Table of maximum zone-centre phonon frequency without LO shift, mean nearest-neighbour distance, minimum optical phonon frequency and formation energy for crystals of space group Cmmm

Using SevenNet 0.13.0 with SevenNet-l3i5, maximum zone-centre phonon frequency without LO shift, mean nearest-neighbour distance, minimum optical phonon frequency and formation energy were calculated for 17 crystals of space group Cmmm. The table gives the results.

| crystal | max. phonon at Γ, no LO shift (cm⁻¹) | mean nearest-neighbour distance (Å) | min. optical phonon at Γ (cm⁻¹) | formation energy (eV/atom) |
|---|---|---|---|---|
| TiTa | 178.39 | 2.835 | 74.25 | 0.02 |
| AgMo3 | 216.39 | 2.714 | 12.82 | 0.23 |
| TiMo7 | 232.80 | 2.723 | 27.05 | −0.04 |
| TiV | 236.75 | 2.696 | 108.68 | 0.09 |
| NiIr | 243.70 | 2.521 | −89.34 | 0.11 |
| NbMoSe4 | 260.36 | 2.555 | −84.34 | −0.40 |
| CoCu | 273.89 | 2.513 | 113.75 | 0.11 |
| MgZnBr4 | 278.11 | 2.593 | −52.59 | −1.19 |
| MnAl4NiRu2 | 368.92 | 2.560 | 92.05 | −0.60 |
| Ba3MgSi8 | 372.35 | 2.716 | −111.27 | −0.20 |
| Co3IrSi8 | 379.63 | 2.319 | 36.36 | −0.49 |
| CaCdF4 | 430.88 | 2.258 | 42.39 | −3.09 |
| RuWMoB2 | 657.14 | 2.159 | 84.46 | −0.31 |
| NbAsO4 | 670.52 | 2.030 | −265.69 | −1.77 |
| LiAlO2 | 722.64 | 1.826 | 103.16 | −2.68 |
| ZrTiO4 | 751.66 | 2.010 | −203.40 | −3.12 |
| Hf2AlB2 | 884.06 | 2.242 | 125.22 | −0.77 |

In general, the formation energy falls as the maximum zone-centre phonon frequency without LO shift rises, with a few departures. Compare RuWMoB2 with MgZnBr4. The maximum zone-centre phonon frequency without LO shift of RuWMoB2 is 657.14 cm⁻¹, that of MgZnBr4 278.11 cm⁻¹, and yet the formation energy of RuWMoB2 (−0.31 eV/atom) is higher than that of MgZnBr4 (−1.19 eV/atom).

For the phonon table: imaginary frequencies are given as negative numbers. If one is present, this form of the structure is not stable.